Substitution energy, density of states near the Fermi level and distance to the site's neighbours of point defects in crystals that contain aluminium

This table summarizes calculated values of substitution energy, density of states near the Fermi level and distance to the site's neighbours for 15 point defects in crystals that contain aluminium. Each value comes from r2SCAN, as implemented in the unnamed code.

| crystal | crystal structure | defect | substitution energy (eV) | DOS within 0.4 eV of the Fermi level (states/eV per atom) | mean distance to neighbours (Å) |
|---|---|---|---|---|---|
| Ti2Al2NiCu2Ir | P-4m2 | Zn-doped, cell of 32 atoms | 0.1 | 0.52 | 2.600 |
| Al4NiPt3 | R3 | Li-doped, cell of 32 atoms | 0.1 | 0.14 | 2.671 |
| Al3Cu2 | P-3m1 | Ni-doped, cell of 30 atoms | -1.4 | 0.23 | 2.571 |
| AlPt | P2_13 | Ge-doped, cell of 32 atoms | 1.7 | 0.11 | 2.617 |
| AlCu | C2/m | Ag-doped, cell of 30 atoms | 0.8 | 0.18 | 2.656 |
| ScAl2 | cubic Laves | Hf-doped, cell of 24 atoms | 0.1 | 0.46 | 3.144 |
| AlP | NiAs type | Ge-doped, cell of 48 atoms | 1.9 | 0.18 | 2.594 |
| Ti3AlC | Pm-3m | Cd-doped, cell of 35 atoms | 0.6 | 0.62 | 2.998 |
| Al5Mo | P6_322 | V-doped, cell of 36 atoms | 0.5 | 0.21 | 2.759 |
| Zr3AlIn2 | P4/mmm | Zn-doped, cell of 24 atoms | 0.5 | 0.63 | 3.005 |
| Ti4TaAl2C3 | R3m | B-doped, cell of 40 atoms | 1.6 | 0.34 | 2.159 |
| TiAl2 | I4_1/amd | Ta-doped, cell of 24 atoms | 0.5 | 0.43 | 2.830 |
| Al12CuRu | Amm2 | Zn-doped, cell of 56 atoms | 0.2 | 0.38 | 2.833 |
| Al2PN | C222 | S-doped, +0.8% biaxial strain in the (110) plane, cell of 32 atoms | -1.2 | 0.06 | 2.344 |
| CrAl10W | P312 | Ga-doped, cell of 36 atoms | 0.5 | 0.22 | 2.778 |

For these crystals, the substitution energy and the density of states near the Fermi level appear to vary independently of one another. Of all entries, Ge-doped AlP shows the highest substitution energy and Ni-doped Al3Cu2 the lowest.